### Calculated maximum atomic spin moment and maximum gap near the Fermi level of point defects in crystals that contain nitrogen

The table below lists the maximum atomic spin moment and maximum gap near the Fermi level of 12 point defects in crystals that contain nitrogen, and every value in it was calculated with PBE in SIESTA. The structures used here were not relaxed with the same method but had been relaxed beforehand with PBEsol.

| crystal | crystal structure | defect | max. spin moment of an atom (μB) | max. gap near the Fermi level (eV) |
|---|---|---|---|---|
| GaAl3N4 | P-43m | N vacancy, cell of 31 atoms | 0.227 | 2.507 |
| Si3Ge3N8 | R3 | Ge vacancy, cell of 27 atoms | 0.731 | 2.415 |
| Si2N2O | Cmc2_1 | Si vacancy, cell of 29 atoms | 0.885 | 4.632 |
| Hf2SN2 | Immm | N interstitial, cell of 26 atoms | 0.398 | 1.519 |
| AlB5N6 | R3 | B vacancy (site 1 of 3), cell of 47 atoms | 0.332 | 4.657 |
| SiGeN2O | Cm | 25% Al | 0.270 | 3.073 |
| RbC2N3 | Pbcm | N interstitial, cell of 25 atoms | 0.297 | 3.134 |
| NaNO2 | Imm2 | Se-doped, cell of 32 atoms | 0.470 | 0.949 |
| Al2GaInN4 | Pm | Hg-doped, cell of 32 atoms | 0.204 | 1.760 |
| SiGe5N8 | I-4 | Al-doped, cell of 28 atoms | 0.089 | 2.338 |
| AlN | wurtzite | N vacancy, cell of 47 atoms | 0.294 | 2.934 |
| Sc3GaN4 | P-43m | F interstitial, cell of 33 atoms | 0.144 | 2.554 |

The maximum gap near the Fermi level and the maximum atomic spin moment do not seem to follow each other in any clear way for the crystals listed. Of all the crystals listed, the B vacancy in AlB5N6 has the largest maximum gap near the Fermi level (4.657 eV) and Se-doped NaNO2 the smallest (0.949 eV). A similar maximum gap near the Fermi level does not guarantee a similar maximum atomic spin moment, as the Si vacancy in Si2N2O and the B vacancy in AlB5N6 show. With 4.632 eV and 4.657 eV, their maximum gap near the Fermi level hardly differs, but the maximum atomic spin moment is 0.885 μB and 0.332 μB respectively.